## Crystals of three elements compared by effective electron mass and minimum direct gap

The table below gathers 10 crystals of three elements and gives their effective electron mass and minimum direct gap, all calculated with WC in GPAW. These calculations started from structures already relaxed with HSE06.

| crystal | electron mass (mₑ) | minimum direct gap (eV) |
|---|---|---|
| MgZn2P2 (P-3m1) | 0.20 | 1.133 |
| NbGaO4 (P2/c) | 1.03 | 3.262 |
| CsIBr2 (R-3m) | 0.80 | 2.219 |
| CdTiO3 (I4/mcm) | 0.32 | 1.775 |
| Cd6SeS5 (P-62m) | 0.08 | 0.341 |
| TiZnO3 (I4/mcm) | 0.30 | 1.574 |
| Hf3Si3N8 (C2) | 0.66 | 1.793 |
| Ca6SeS5 (P-62m) | 0.50 | 2.631 |
| SrAg2S2 (I4_1/amd) | 0.32 | 2.039 |
| ZnBeTe2 (I-42d) | 0.34 | 2.171 |

As a rule, crystals with a larger minimum direct gap here also have a larger effective electron mass, though the pattern is not without exceptions. Not every crystal follows suit. Although ZnBeTe2 exceeds Hf3Si3N8 in minimum direct gap, with 2.171 eV against 1.793 eV, its effective electron mass of 0.34 mₑ is smaller than that of Hf3Si3N8, which is 0.66 mₑ. At one end of the range stands NbGaO4, whose minimum direct gap of 3.262 eV is the largest here. At the other end is Cd6SeS5, with 0.341 eV.